Calculated maximum atomic spin moment and maximum shift of a host atom of point defects in crystals that contain tin

The table lists the maximum atomic spin moment and maximum shift of a host atom of 10 point defects in crystals that contain tin, which we calculate with PBE in VASP.

| crystal | crystal structure | defect | max. spin moment of an atom (μB) | max. shift of a host atom (Å) |
|---|---|---|---|---|
| Cs2SnI6 | Fm-3m | Cs vacancy, cell of 35 atoms | 0.0 | 0.066 |
| Mg2GeSnO6 | R3 | Mg vacancy (site 1 of 2), cell of 39 atoms | 0.3 | 0.216 |
| Tl2SnAs2S6 | P-3 | Tl vacancy, cell of 32 atoms | 0.1 | 0.379 |
| Si5Sn | P2/m | O interstitial, cell of 25 atoms | 0.0 | 0.462 |
| MoSnO4 | Cmmm | O interstitial, cell of 25 atoms | 1.3 | 0.505 |
| Si4SnC5 | P3m1 | C interstitial, cell of 31 atoms | 0.4 | 0.617 |
| Sn3N4 | P6_3/m | Sn vacancy, cell of 27 atoms | 0.7 | 0.627 |
| Si4GeSnN8 | Pm | N-on-Si antisite (site 4 of 4), cell of 28 atoms | 0.3 | 0.675 |
| SnO2 | I-42d | Sn vacancy, cell of 23 atoms | 0.8 | 0.714 |
| CoSn2 | I4/mcm | Sn interstitial, cell of 25 atoms | 1.0 | 1.548 |

Sorting by maximum shift of a host atom, we find that the maximum atomic spin moment mostly rises along with it. The N-on-Si antisite in Si4GeSnN8 departs from this tendency. Its maximum shift of a host atom is larger than that of the O interstitial in MoSnO4 (0.675 Å against 0.505 Å), but its maximum atomic spin moment is smaller (0.3 μB against 1.3 μB). For the 3 crystals that contain oxygen, the mean maximum atomic spin moment is 0.8 μB, compared with 0.4 μB for the rest.